Calculations with LDA in CP2K provided the net spin moment per atom, volume per atom and degree of spin polarisation near the Fermi level of 8 crystals of space group P4/nmm, which are listed in the table below.

```
crystal  net moment per atom (μB)  volume per atom (Å³)  degree of spin polarisation (%)
CaMnPb                        1.3                 23.90                               37
RbMnSb                        1.5                 29.10                               27
CaMnSn                        1.3                 23.13                               25
CoS                           0.1                 14.62                               22
RbMnP                         0.6                 25.25                               47
RbMnBi                        1.5                 31.23                               48
CaMnZn                        1.0                 19.50                               45
FeTe                          1.1                 20.74                               31
```

The volume per atom ranges from 14.62 Å³ for CoS to 31.23 Å³ for RbMnBi. A crystal with a larger net spin moment per atom usually also has a larger volume per atom, with some exceptions. The trend does not hold for CaMnSn and RbMnP. Although the net spin moment per atom of CaMnSn is larger, at 1.3 μB compared with 0.6 μB, its volume per atom is smaller: 23.13 Å³ against 25.25 Å³.